**Crystals with the cubic perovskite structure: calculated band gap, volume per atom and net spin moment per atom**

The band gap, volume per atom and net spin moment per atom of 6 crystals with the cubic perovskite structure were calculated with r2SCAN, using GPAW 26.7.0, and are collected in the table. The mean atomic mass requires no calculation, since it is fixed by the chemical formula.

| crystal | band gap (eV) | mean atomic mass (u) | volume per atom (Å³) | net moment per atom (μB) |
|---|---|---|---|---|
| RbMnF3 | 3.530 | 39.5 | 15.30 | 0.0 |
| RbNiF3 | 3.156 | 40.2 | 13.43 | 0.0 |
| LaMnO3 | 0.000 | 48.4 | 11.97 | 0.8 |
| BaRuO3 | 0.000 | 57.3 | 13.04 | 0.5 |
| CrPbO3 | 0.000 | 61.4 | 11.43 | 0.4 |
| MnTlF3 | 2.482 | 63.3 | 15.37 | 0.0 |

Across the table, volume per atom and net spin moment per atom tend to run in opposite directions: crystals with a larger volume per atom mostly have a smaller net spin moment per atom. The tendency does not hold for LaMnO3 relative to CrPbO3: with 11.97 Å³ against 11.43 Å³, LaMnO3 has the larger volume per atom, but its net spin moment per atom of 0.8 μB is larger than that of CrPbO3, 0.4 μB.

The 3 crystals that contain oxygen have a mean volume per atom of 12.15 Å³, the others one of 14.70 Å³. The smallest volume per atom in the table is that of CrPbO3 (11.43 Å³), and the largest volume per atom is that of MnTlF3 (15.37 Å³).